The table covers 10 films that contain copper. Its columns give the mean nearest-neighbour distance and work function, computed with LDA in VASP.

```
crystal          crystal structure                     film  mean nearest-neighbour distance (Å)  work function (eV)
Ni2CuRu(101)                     –   8 Å, Ru at the surface                                 2.43                 5.7
CuAsN2(110)                  I-42d                    4.8 Å                                 1.83                 5.5
Ni2CuAg(101)                     –   8 Å, Ag at the surface                                 2.42                 5.1
LiCu2Sn(10-10)            P6_3/mmc                   10.9 Å                                 2.44                 4.9
CoCuAg(110)                   I4mm                    9.2 Å                                 2.44                 4.9
Al4CuRu(11-20)                R-3m                    6.1 Å                                 2.44                 4.6
Al2CuAg(110)                  P4mm                    8.0 Å                                 2.59                 4.6
Al4GaCu(001)                     –  13 Å, Ga at the surface                                 2.63                 4.5
AlCu3Sn2(10-10)                  –  11 Å, Al at the surface                                 2.50                 4.4
Ti3AlCu2(010)                 Pmmn                   16.7 Å                                 2.55                 4.0
```

On the whole, a crystal with a larger mean nearest-neighbour distance has a smaller work function. This is a tendency, not a law. Compare Al2CuAg(110) and AlCu3Sn2(10-10). Al2CuAg(110) has the larger mean nearest-neighbour distance, 2.59 Å against 2.50 Å. But its work function, 4.6 eV, is larger than the 4.4 eV of AlCu3Sn2(10-10).